Calculated values: density, volume per atom, formation energy and density of states near the Fermi level of crystals that contain aluminium

The table lists density, volume per atom, formation energy and density of states near the Fermi level for 9 crystals that contain aluminium. All values were calculated with PBE in VASP 6.6.1. Measured volumes are usually slightly smaller than those from PBE. Measured densities are correspondingly slightly higher.

\begin{tabular}{lrrrrr}
\hline
crystal & structure & density (g/cm³) & volume per atom (Å³) & formation energy (eV/atom) & DOS within 0.2 eV of the Fermi level (states/eV per atom) \\
\hline
CaAl2 & I4/mmm & 2.317 & 22.5 & -0.13 & 0.438 \\
Al4CoNi3 & R3 & 5.773 & 12.3 & -0.58 & 0.652 \\
V6AlAs & Pm-3 & 6.225 & 13.6 & -0.30 & 1.474 \\
LuAlSnC2 & P-4m2 & 6.481 & 17.7 & 0.77 & 0.490 \\
Al2CuRu & Cmme & 6.704 & 13.5 & -0.49 & 0.491 \\
LaPrAl2Si2 & Imm2 & 4.815 & 22.4 & -0.67 & 1.205 \\
Al3Ni5Ge2 & P4/mmm & 6.915 & 12.5 & -0.43 & 0.427 \\
TaAl4Co & R-3m & 5.722 & 16.8 & 0.05 & 0.655 \\
TiAl3Co2 & P-3m1 & 4.951 & 13.8 & -0.20 & 0.866 \\
\hline
\end{tabular}

- Crystals with a larger volume per atom mostly have a lower density.
- LuAlSnC2 and Al4CoNi3 go against this. The volume per atom of LuAlSnC2 is larger, 17.7 Å³ against 12.3 Å³. Yet its density is higher, 6.481 g/cm³ against 5.773 g/cm³.
- The mean atomic mass of LuAlSnC2 is 68.94 u. That of Al4CoNi3 is 42.87 u. This difference makes LuAlSnC2 denser, even with its larger volume per atom. Density is mean atomic mass over volume per atom.